We calculate minimum direct gaps for 10 crystals that contain lithium with GLLB-SC, running GPAW, and list the results below. The structures come from an earlier relaxation with PBEsol, a different method from the one used here. We take the mean atomic mass from the formula, not from the calculations.

| crystal | structure | mean atomic mass (u) | minimum direct gap (eV) |
|---|---|---|---|
| LiO | P6_3/mmc | 11.5 | 4.4 |
| CaLiAlF6 | P312 | 20.9 | 13.9 |
| LiCoO2 | R-3m | 24.5 | 2.6 |
| Na2Li2SeO | R3m | 25.8 | 4.2 |
| LiScAs2O7 | C2 | 28.5 | 6.5 |
| LiMgAs | half-Heusler | 35.4 | 3.2 |
| Sr2Li2TeC | Pmn2_1 | 54.8 | 1.7 |
| LiYSe2 | R-3m | 63.4 | 4.0 |
| LiZr2BiSe6 | Pmm2 | 87.2 | 1.7 |
| LiSbTe2 | R-3m | 96.0 | 1.3 |

We see a general tendency for a larger minimum direct gap to go with a lower mean atomic mass. LiScAs2O7 and LiCoO2 do not fit the tendency. With the larger minimum direct gap (6.5 eV against 2.6 eV), LiScAs2O7 still has the higher mean atomic mass (28.5 u against 24.5 u). Among these crystals, CaLiAlF6 shows the largest minimum direct gap (13.9 eV), while LiSbTe2 shows the smallest (1.3 eV).